### Volume per atom, formation energy and maximum zone-centre phonon frequency without LO shift of crystals of three elements

For 10 crystals of three elements, volume per atom, formation energy and maximum zone-centre phonon frequency without LO shift as calculated with SevenNet-0 using SevenNet. Mean atomic mass: from the formula, not from the calculations.

```json
[
  {"crystal": "TlPbBr3", "structure": "Pnma", "volume per atom (Å³)": 35.852, "mean atomic mass (u)": 130.3, "formation energy (eV/atom)": -1.04, "max. phonon at Γ, no LO shift (cm⁻¹)": 110},
  {"crystal": "NiAuSn8", "structure": "C222", "volume per atom (Å³)": 24.754, "mean atomic mass (u)": 120.5, "formation energy (eV/atom)": -0.13, "max. phonon at Γ, no LO shift (cm⁻¹)": 149},
  {"crystal": "AlCoAu", "structure": "P3m1", "volume per atom (Å³)": 14.375, "mean atomic mass (u)": 94.3, "formation energy (eV/atom)": -0.09, "max. phonon at Γ, no LO shift (cm⁻¹)": 401},
  {"crystal": "CuSbSe2", "structure": "R3m", "volume per atom (Å³)": 27.075, "mean atomic mass (u)": 85.8, "formation energy (eV/atom)": -0.12, "max. phonon at Γ, no LO shift (cm⁻¹)": 189},
  {"crystal": "AlCuRh", "structure": "Pmmm", "volume per atom (Å³)": 16.114, "mean atomic mass (u)": 64.5, "formation energy (eV/atom)": -0.32, "max. phonon at Γ, no LO shift (cm⁻¹)": 361},
  {"crystal": "Co4SnP", "structure": "P-6m2", "volume per atom (Å³)": 12.239, "mean atomic mass (u)": 64.2, "formation energy (eV/atom)": -0.03, "max. phonon at Γ, no LO shift (cm⁻¹)": 307},
  {"crystal": "Hf3NbO8", "structure": "P-4m2", "volume per atom (Å³)": 11.210, "mean atomic mass (u)": 63.0, "formation energy (eV/atom)": -3.22, "max. phonon at Γ, no LO shift (cm⁻¹)": 614},
  {"crystal": "Al3SbAs2", "structure": "P3m1", "volume per atom (Å³)": 25.532, "mean atomic mass (u)": 58.8, "formation energy (eV/atom)": -0.37, "max. phonon at Γ, no LO shift (cm⁻¹)": 325},
  {"crystal": "YTaO4", "structure": "P2_1/c", "volume per atom (Å³)": 12.834, "mean atomic mass (u)": 55.6, "formation energy (eV/atom)": -3.28, "max. phonon at Γ, no LO shift (cm⁻¹)": 827},
  {"crystal": "K2Sn2O3", "structure": "R-3m", "volume per atom (Å³)": 22.551, "mean atomic mass (u)": 51.9, "formation energy (eV/atom)": -1.49, "max. phonon at Γ, no LO shift (cm⁻¹)": 624}
]
```

YTaO4 tops the table in maximum zone-centre phonon frequency without LO shift with 827 cm⁻¹, and TlPbBr3 comes last with 110 cm⁻¹. Where maximum zone-centre phonon frequency without LO shift is higher, mean atomic mass is mostly lower. AlCoAu and Co4SnP go against this. AlCoAu has the higher maximum zone-centre phonon frequency without LO shift (401 cm⁻¹ against 307 cm⁻¹) but a higher mean atomic mass (94.3 u against 64.2 u). Mean maximum zone-centre phonon frequency without LO shift: 688 cm⁻¹ for the 3 crystals that contain oxygen, 263 cm⁻¹ for the rest.